Computed values for films that contain nickel: density of states near the Fermi level and maximum atomic spin moment

Calculations with WC in SIESTA give the density of states near the Fermi level and maximum atomic spin moment for each of the 19 films that contain nickel in the table. The structures used here come from an earlier relaxation with PBEsol.

\begin{tabular}{lrrrr}
\hline
crystal & crystal structure & film & DOS within 0.2 eV of the Fermi level (states/eV per atom) & max. spin moment of an atom (μB) \\
\hline
NiPt(110) & P4/mmm & 9.5 Å & 1.56 & 0.8 \\
Fe5Co4Ni(110) & P4/mmm & 7.9 Å & 0.69 & 3.0 \\
Ni3Pd(110) & Pmmm & 8.3 Å & 1.72 & 0.8 \\
MnNi(110) & CsCl type & 4.1 Å & 0.59 & 3.7 \\
CoNi2Cu(110) & Pmm2 & 8.0 Å & 1.20 & 1.8 \\
CoNi(110) & P4/mmm & 10.3 Å & 1.26 & 1.9 \\
Mn2Co3Ni3(111) & – & 8 Å, Co at the surface & 1.22 & 3.4 \\
CoNi3B2(110) & Fmm2 & 3.6 Å & 0.91 & 1.2 \\
NiCu(110) & C2/m & 7.1 Å & 1.21 & 0.6 \\
CoNiPd2(110) & Pmm2 & 8.5 Å & 1.19 & 2.0 \\
MnGaNi2(100) & I4/mmm & 3.7 Å & 0.59 & 4.1 \\
Fe2CoNi(110) & P4/mmm & 8.1 Å & 0.75 & 3.0 \\
FeCoNi(100) & I4mm & 3.7 Å & 1.17 & 3.0 \\
Fe2NiPt(110) & Pmmm & 6.4 Å & 0.87 & 3.0 \\
CoNi4(001) & C2/m & 15.7 Å & 1.43 & 1.7 \\
FeCo2Ni(100) & I-4m2 & 5.2 Å & 1.11 & 2.9 \\
FeNi2(110) & I4/mmm & 8.7 Å & 0.93 & 3.1 \\
NiPd(001) & C2/m & 8.6 Å & 1.49 & 0.8 \\
Fe3NiP2(100) & Pmn2\_1 & 7.0 Å & 0.82 & 2.5 \\
\hline
\end{tabular}

- The largest maximum atomic spin moment belongs to MnGaNi2(100), at 4.1 μB. The smallest maximum atomic spin moment belongs to NiCu(110), at 0.6 μB.
- Crystals with a higher density of states near the Fermi level tend to have a smaller maximum atomic spin moment, though not without exception.
- Compare Mn2Co3Ni3(111) with CoNi3B2(110): the density of states near the Fermi level is higher for Mn2Co3Ni3(111) (1.22 states/eV per atom) than for CoNi3B2(110) (0.91 states/eV per atom), while the maximum atomic spin moment of Mn2Co3Ni3(111) (3.4 μB) is larger than that of CoNi3B2(110) (1.2 μB). This is an exception to the tendency.
- Likewise, the tendency does not hold for FeCoNi(100) and Fe3NiP2(100). FeCoNi(100) has the higher density of states near the Fermi level of the two (1.17 states/eV per atom, while Fe3NiP2(100) has 0.82 states/eV per atom), and yet its maximum atomic spin moment (3.0 μB) is larger than that of Fe3NiP2(100) (2.5 μB).
- Compare CoNi2Cu(110) and Mn2Co3Ni3(111). With a density of states near the Fermi level of 1.20 states/eV per atom and 1.22 states/eV per atom, they are almost alike in this respect, yet the maximum atomic spin moment is 1.8 μB for CoNi2Cu(110) and 3.4 μB for Mn2Co3Ni3(111).
- A mean maximum atomic spin moment of 3.7 μB is found for the 3 crystals that contain manganese, against 2.0 μB for the remaining ones.